Below are the formation energy and volume per atom of 20 crystals that contain magnesium. They were calculated, not measured. The method was PBE+U, and the program was VASP.

| crystal | structure | formation energy (eV/atom) | volume per atom (Å³) |
|---|---|---|---|
| GdMg3AsP2 | P6_3/mmc | -0.85 | 23.41 |
| Gd2MgPt9 | R3m | -0.78 | 18.45 |
| CsMgFeF6 | Imma | -3.22 | 16.09 |
| Na2MgV2O7 | P-42_1m | -2.50 | 15.38 |
| Mg2V2CdO8 | P2_1/c | -2.50 | 15.16 |
| MgV2F10 | C2/m | -3.20 | 14.42 |
| MgVAg2F7 | Imma | -2.68 | 13.93 |
| Mg2NiAs2O8 | P2_1/c | -2.15 | 13.65 |
| MgCoAg2F7 | Ima2 | -2.32 | 13.43 |
| BaMg2V2O8 | R-3 | -2.88 | 13.41 |
| Mg2CrPO6 | Cmcm | -2.70 | 12.58 |
| Li2MgFeF7 | Ima2 | -3.17 | 12.31 |
| NaMg4VO7 | P6_3mc | -2.59 | 12.18 |
| Mg8CoNiO10 | P1 | -2.63 | 12.15 |
| Mg2Nb2Mn2O9 | P-3c1 | -2.83 | 11.68 |
| Mg4GaFeO7 | P6_3/mmc | -2.59 | 11.65 |
| Mg3VGaO6 | Cm | -2.72 | 11.56 |
| Mg3MnFeO5 | Cm | -2.52 | 10.17 |
| MgV4Ni3O12 | C2/m | -2.04 | 10.11 |
| MgCrCoO4 | Pnma | -2.14 | 9.27 |

No clear tendency links the formation energy to the volume per atom here.